# Crystals of space group I4/mmm: Poisson's ratio, volume per atom and minimum optical phonon frequency

What we had here were 9 crystals of space group I4/mmm, and for each of them we calculated the Poisson's ratio, volume per atom and minimum optical phonon frequency with PET-OMat-S, using UPET.

```
crystal,Poisson's ratio,volume per atom (Å³),min. optical phonon at Γ (cm⁻¹)
CrCo2,0.23,10.7,180
Cd4SnSe5,0.29,24.5,31
MgPb2Te2Se,0.24,31.8,-132
Mn4Al3,0.22,12.0,134
CdPb2Te2Se,0.26,32.4,-76
Sr2MnS4,0.33,22.9,-50
TiTaAl2,0.28,16.4,112
Co2Ag,0.32,13.3,110
ZrPd7As2,0.37,16.9,63
```

We saw minimum optical phonon frequency run against volume per atom in the main, so that a larger volume per atom usually went with a lower minimum optical phonon frequency. An exception we marked was Cd4SnSe5. Its volume per atom of 24.5 Å³ was larger than the 22.9 Å³ of Sr2MnS4, but its minimum optical phonon frequency of 31 cm⁻¹ came out higher than the -50 cm⁻¹ of Sr2MnS4. The largest volume per atom in the table belonged to CdPb2Te2Se (32.4 Å³), and the smallest volume per atom belonged to CrCo2 (10.7 Å³). In the table we put up, a negative frequency stood for an imaginary one, and that meant the structure was not stable in this form.